Calculated surface energy and mean nearest-neighbour distance of films with (010) faces

The table below gives surface energy and mean nearest-neighbour distance for 8 films with (010) faces. All values were obtained from PET-OMat-S calculations carried out in UPET.

```json
[
  {"crystal": "WMoSi2Ge2(010)", "crystal structure": "Amm2", "film": "9.3 Å", "surface energy (J/m²)": 1.68, "mean nearest-neighbour distance (Å)": 2.58},
  {"crystal": "HfTiSi2(010)", "crystal structure": "Pmc2_1", "film": "15.3 Å", "surface energy (J/m²)": 2.24, "mean nearest-neighbour distance (Å)": 2.52},
  {"crystal": "Al5Cu4Ag(010)", "crystal structure": "Cm", "film": "8.2 Å", "surface energy (J/m²)": 1.11, "mean nearest-neighbour distance (Å)": 2.50},
  {"crystal": "Fe3Co2Ni(010)", "crystal structure": "Cmmm", "film": "17.5 Å", "surface energy (J/m²)": 2.36, "mean nearest-neighbour distance (Å)": 2.44},
  {"crystal": "CoNiSi2(010)", "crystal structure": "Pmc2_1", "film": "5.8 Å", "surface energy (J/m²)": 2.89, "mean nearest-neighbour distance (Å)": 2.23},
  {"crystal": "Na2CuO2(010)", "crystal structure": "Immm", "film": "4.5 Å", "surface energy (J/m²)": 0.51, "mean nearest-neighbour distance (Å)": 2.07},
  {"crystal": "Al2B3P5(010)", "crystal structure": "Cm", "film": "5.1 Å", "surface energy (J/m²)": 1.05, "mean nearest-neighbour distance (Å)": 2.01},
  {"crystal": "Li3Al2GaO6(010)", "crystal structure": "C2/m", "film": "4.3 Å", "surface energy (J/m²)": 2.01, "mean nearest-neighbour distance (Å)": 1.87}
]
```

For these crystals, knowing the surface energy says little about the mean nearest-neighbour distance. Averaged over the 3 crystals that contain silicon, the surface energy is 2.27 J/m². For the remaining crystals, the average is 1.41 J/m².